The 7 crystals of space group Cmcm that contain iodine in the table below are compared by their lattice parameter b, density and lattice parameter a, which were computed with Quantum ESPRESSO at the rev-vdW-DF2 level. The mean atomic mass is included for comparison, and it is obtained from the chemical formula rather than from the calculations.

| crystal | b (Å) | density (g/cm³) | mean atomic mass (u) | a (Å) |
|---|---|---|---|---|
| KI | 13.24 | 3.38 | 83 | 4.46 |
| Ge2SbS2I3 | 13.80 | 5.25 | 89 | 4.14 |
| InI | 12.81 | 5.41 | 121 | 4.80 |
| Sn2SbS2I3 | 14.07 | 5.53 | 100 | 4.28 |
| Ge2SbSe2I3 | 13.66 | 5.60 | 101 | 4.20 |
| Ge2SbTe2I3 | 13.26 | 5.76 | 113 | 4.30 |
| TlI | 12.94 | 7.06 | 166 | 4.60 |

Crystals with a larger lattice parameter a tend to have a smaller lattice parameter b, although this is a general tendency and not a strict rule. An example that breaks the trend is Sn2SbS2I3, whose lattice parameter a of 4.28 Å is larger than the 4.14 Å of Ge2SbS2I3, but whose lattice parameter b of 14.07 Å is larger than the 13.80 Å of Ge2SbS2I3.

When only one element is changed down a group, as in Ge2SbS2I3 13.80 Å, Ge2SbSe2I3 13.66 Å, Ge2SbTe2I3 13.26 Å, the lattice parameter b goes down at every step. Taking only the 4 crystals that contain antimony, the mean lattice parameter b is 13.70 Å, while for the remaining crystals it is 13.00 Å.